The table below gives the ionisation energy, minimum direct gap and electron affinity of 18 films with (010) faces that contain phosphorus, all calculated with HSE06@PBE in GPAW. Before these calculations, the structures were relaxed with PBEsol.

```
crystal           crystal structure    film  ionisation energy (eV)  minimum direct gap (eV)  electron affinity (eV)
Al2GaP3(010)                   Imm2   5.8 Å                     6.0                     1.43                     4.8
Al2GaAsP2(010)                 Imm2   5.9 Å                     5.6                     1.46                     4.8
GaInAsP(010)                     Cm  10.2 Å                     5.4                     1.77                     3.9
Ga3InAs2P2(010)                  Cm  10.0 Å                     5.5                     1.79                     4.0
AlGaAsP(010)                 Pmc2_1   6.8 Å                     5.6                     2.03                     3.7
Ga3As2P(010)                   Imm2  11.8 Å                     5.4                     2.06                     3.8
Al5As4P(010)                     Cm   8.0 Å                     5.8                     2.10                     4.0
Al2In3As2P3(010)                 Cm   8.2 Å                     5.7                     2.13                     3.7
Ga5InP6(010)                     Cm  17.5 Å                     5.7                     2.17                     4.1
Al2InAsP2(010)                 Imm2  12.0 Å                     5.6                     2.20                     4.2
Ga3AsP2(010)                   Imm2  11.7 Å                     5.5                     2.25                     4.0
GaIn4AsP4(010)                   Cm   4.1 Å                     5.8                     2.31                     3.5
AlIn4As2P3(010)                  Cm   4.2 Å                     5.8                     2.35                     3.4
GaAlP2(010)                  Pmc2_1  13.3 Å                     5.9                     2.38                     3.5
AlGaInP3(010)                  Imm2   4.0 Å                     6.0                     2.49                     3.5
AlInP2(010)                      Cm  10.0 Å                     5.9                     2.54                     3.6
AlGaIn3P5(010)                   Cm   4.0 Å                     6.0                     2.55                     3.4
Ga5AsP4(010)                     Cm   3.9 Å                     5.9                     2.71                     3.4
```

A larger minimum direct gap generally goes with a smaller electron affinity in this table, with some exceptions. One exception is Al2InAsP2(010): its minimum direct gap of 2.20 eV is larger than the 1.77 eV of GaInAsP(010), but its electron affinity, 4.2 eV, is larger than that of GaInAsP(010), 3.9 eV. A further exception is found in Ga3AsP2(010) and AlGaAsP(010). Although the minimum direct gap of Ga3AsP2(010) is larger, at 2.25 eV compared with 2.03 eV, its electron affinity (4.0 eV) is larger than that of AlGaAsP(010) (3.7 eV). The minimum direct gap is largest for Ga5AsP4(010) and smallest for Al2GaP3(010), the two values being 2.71 eV and 1.43 eV.